Elastic constant C44, bulk modulus and elastic constant C13 for a set of crystals of four elements

This table collects calculated elastic constant C44, bulk modulus and elastic constant C13 for 9 crystals of four elements. The calculations were carried out in SevenNet with SevenNet-l3i5.

| crystal | structure | C44 (GPa) | bulk modulus (GPa) | C13 (GPa) |
|---|---|---|---|---|
| Mg2HgTe2Se | P3m1 | 12.08 | 35.43 | 22.1 |
| MgZnCd2Te4 | P3m1 | 11.17 | 35.49 | 23.6 |
| MgScInC | P-6m2 | 15.69 | 53.46 | 31.5 |
| Mn2Cu2PbAs | P4mm | 16.93 | 71.16 | 45.3 |
| Zr3Cu3AuPb2 | P-62m | 25.96 | 92.05 | 76.3 |
| ZnCdGe2O6 | R3 | 19.63 | 110.19 | 45.3 |
| TiMnPb2O6 | P4/mmm | 82.02 | 154.52 | 104.7 |
| HfVNiSi2 | I-4m2 | 69.13 | 168.20 | 133.9 |
| HfTi4NbN6 | P3m1 | 144.24 | 272.82 | 206.5 |

- Broadly speaking, the bulk modulus and the elastic constant C13 rise together, though there are some exceptions.
- ZnCdGe2O6 and Zr3Cu3AuPb2 are a case where the tendency fails, since ZnCdGe2O6 has the higher bulk modulus (110.19 GPa compared with 92.05 GPa) but an elastic constant C13 that is lower (45.3 GPa compared with 76.3 GPa).
- Of the crystals in the table, HfTi4NbN6 has the highest bulk modulus (272.82 GPa) and Mg2HgTe2Se has the lowest bulk modulus (35.43 GPa).